Calculated maximum shift of a host atom, outward shift of the neighbours and defect formation energy of point defects in crystals that contain sulfur

For 15 point defects in crystals that contain sulfur, the table gives the maximum shift of a host atom, outward shift of the neighbours and defect formation energy. These are calculated values, obtained with SevenNet-0 in SevenNet.

```
crystal	crystal structure	defect	max. shift of a host atom (Å)	mean outward shift of neighbours (Å)	defect formation energy (eV)
SnPb5Te4S2	Pm	Pb-on-Te antisite (site 3 of 4), cell of 24 atoms	0.188	0.00	1.36
Cd2HgSeS2	P3m1	Hg-on-Cd antisite (next to 1 S and 3 Se), cell of 24 atoms	0.021	0.02	0.92
LiGaS2	Pna2_1	Li-on-S antisite (site 1 of 2), cell of 32 atoms	2.232	0.33	1.30
Al2SeS	–	Al vacancy (next to 1 Al and 3 Se), sheet, cell of 35 atoms	0.919	-0.64	1.64
Sn2SO3	R-3m	S-on-Sn antisite (6-fold site), cell of 24 atoms	0.575	0.03	3.92
CoSbS	Pmn2_1	S-on-Co antisite, cell of 24 atoms	0.361	0.31	0.98
PbS	rock salt	Pb vacancy, cell of 31 atoms	0.065	0.06	0.45
MoS2	–	Mo-on-S antisite, sheet, cell of 36 atoms	0.194	0.15	6.36
NaS2	I-42d	S vacancy (2-fold site), cell of 23 atoms	1.453	-0.91	-0.64
CuS	P6_3/mmc	S vacancy (5-fold site), cell of 35 atoms	0.579	-0.47	2.36
GeS2	–	Ge-on-S antisite, sheet, cell of 36 atoms	0.465	0.12	1.57
Zn5Se4S	R3m	Zn vacancy (site 5 of 5), cell of 29 atoms	0.159	-0.15	2.55
Zn3HgS4	Pm	Zn vacancy (site 3 of 3), +2% biaxial strain in the (010) plane, cell of 31 atoms	0.163	-0.03	2.86
ZnS	P6_3mc	S vacancy (site 2 of 3), cell of 35 atoms	0.523	-0.22	2.32
Rb4TeS	R-3m	Rb vacancy (4-fold site), cell of 23 atoms	0.428	0.07	1.88
```

The maximum shift of a host atom does not appear to depend in any clear way on the outward shift of the neighbours for these crystals. The maximum shift of a host atom spans a range from 0.021 Å for the Hg-on-Cd antisite in Cd2HgSeS2 up to 2.232 Å for the Li-on-S antisite in LiGaS2, which mark the smallest and largest values in the set. All defects here carry no charge. Their energies refer to atoms exchanged with the pure elements.